Below are Fermi velocity, volume per atom and formation energy for 8 crystals of space group Cmmm. These are calculated values, obtained with r2SCAN+rVV10 in the unnamed plane-wave code.

```
crystal  mean Fermi velocity (×10⁵ m/s)  volume per atom (Å³)  formation energy (eV/atom)
TiSi                               4.64                  14.3                       -0.56
TaRe                               7.02                  16.0                       -0.25
TaMo                               6.77                  16.6                       -0.10
TaW                                6.58                  16.7                       -0.06
TaNb                               5.53                  17.9                        0.00
Ba3Co                              2.77                  45.4                        0.42
Ba3Ni                              3.08                  47.5                        0.10
Ba3Cu                              2.12                  52.0                        0.12
```

In most cases, the crystal with the higher formation energy also has the larger volume per atom. Compare Ba3Co with Ba3Ni. The formation energy is 0.42 eV/atom for Ba3Co and 0.10 eV/atom for Ba3Ni. The volume per atom is 45.4 Å³ for Ba3Co and 47.5 Å³ for Ba3Ni, so Ba3Co has the smaller volume per atom despite its higher formation energy. The 3 crystals that contain barium have a mean volume per atom of 48.3 Å³. The others have a mean of 16.3 Å³. Ba3Cu has the largest volume per atom in the table, at 52.0 Å³. TiSi has the smallest, at 14.3 Å³.